Crystals of space group P3m1: band gaps

Using PySCF with PBE+D3(BJ), we computed the band gaps of 13 crystals of space group P3m1. The table gives the values. The crystal structures had been relaxed with PBEsol before these calculations. The mean atomic mass needed no calculation beyond the formula.

| crystal | band gap (eV) | mean atomic mass (u) |
|---|---|---|
| AlGa2N3 | 2.303 | 34.74 |
| SiC | 2.083 | 20.05 |
| AlGa2P3 | 1.617 | 43.23 |
| CdZnS2 | 1.411 | 60.48 |
| Al3AsP2 | 1.391 | 36.30 |
| Al2GaAs2P | 1.348 | 50.75 |
| Si3SnC4 | 1.087 | 31.38 |
| AlGa2As3 | 0.757 | 65.20 |
| AlGa2Sb3 | 0.350 | 88.62 |
| GaInN2 | 0.285 | 53.14 |
| ZnHgSeS | 0.000 | 94.25 |
| In3SbAsP | 0.000 | 95.35 |
| Cd4TeSeS2 | 0.000 | 90.04 |

In the series AlGa2N3 2.303 eV, AlGa2P3 1.617 eV, AlGa2As3 0.757 eV, AlGa2Sb3 0.350 eV, where one element moved down its group, the band gap decreased at every step. The band gap and the mean atomic mass mostly moved in opposite directions: where the band gap was larger, the mean atomic mass was usually lower. An exception to this was found in AlGa2P3 compared with Si3SnC4: 1.617 eV against 1.087 eV for the band gap, which is larger for AlGa2P3, but 43.23 u against 31.38 u for the mean atomic mass, which is higher for AlGa2P3. Calculated with PBE+D3(BJ), band gaps are usually below the measured ones. Some of these crystals exist only on paper, and calculations of this kind do not tell whether they can be made.